### Gap between filled and empty levels and maximum atomic spin moment in a set of point defects in crystals that contain germanium

Below are gap between filled and empty levels and maximum atomic spin moment for 6 point defects in crystals that contain germanium. They come from calculations with PBEsol, carried out in GPAW. Before these calculations, all structures were relaxed with PBE.

| crystal | crystal structure | defect | gap between filled and empty levels (eV) | max. spin moment of an atom (μB) |
|---|---|---|---|---|
| Zr3Ge3N8 | R3 | C-doped, cell of 28 atoms | 0.58 | 0.257 |
| Mg2GeO4 | P-3m1 | Mg vacancy (site 2 of 2), cell of 27 atoms | 0.00 | 0.199 |
| Si2GeO6 | C2 | In-doped, cell of 36 atoms | 0.00 | 0.089 |
| Si2GeN4 | Cc | 6.25% C | 0.73 | 0.224 |
| ZrHfGe2O8 | I-4 | Ga-doped, cell of 24 atoms | 0.00 | 0.070 |
| Hf3Ge3N8 | R3 | C-doped, cell of 28 atoms | 0.67 | 0.256 |

There is a tendency for maximum atomic spin moment and gap between filled and empty levels to go up together, with some exceptions. For C-doped Zr3Ge3N8 and Si2GeN4 with 6.25% C the order is different: C-doped Zr3Ge3N8 has the larger maximum atomic spin moment (0.257 μB versus 0.224 μB), while its gap between filled and empty levels (0.58 eV) is smaller than that of Si2GeN4 with 6.25% C (0.73 eV).